I calculated the band gaps of 10 crystals that contain indium with SCAN in GPAW 26.7.0, and the table below lists the results. Geometries: relaxed earlier with PBEsol, then kept fixed for these calculations. The mean atomic mass is fixed by the formula, so it is not part of the calculated results.

| crystal | band gap (eV) | mean atomic mass (u) |
|---|---|---|
| In2SiGeO7 (Cm) | 3.07 | 40 |
| Al2GaInP4 (I-42m) | 1.95 | 45 |
| Al5InAs3P3 (P1) | 1.78 | 47 |
| Ga2InN3 (P6_3mc) | 0.90 | 49 |
| AlIn3P4 (Cm) | 1.55 | 62 |
| Al5Ga2InSb2As6 (Pm) | 0.90 | 68 |
| GaInAs2 (P3m1) | 0.00 | 84 |
| GaInAs2 (P-4m2) | 0.16 | 84 |
| ScInPd2 (Heusler) | 0.00 | 93 |
| InTe (Pnnm) | 0.00 | 121 |

I split the table: the 3 crystals that contain phosphorus average 1.76 eV in band gap, the remaining ones 0.72 eV. Crystals with a larger band gap mostly have a lower mean atomic mass, though not in every case. I note AlIn3P4 as an exception. Against Ga2InN3, it has the larger band gap (1.55 eV against 0.90 eV), while its mean atomic mass is higher (62 u against 49 u).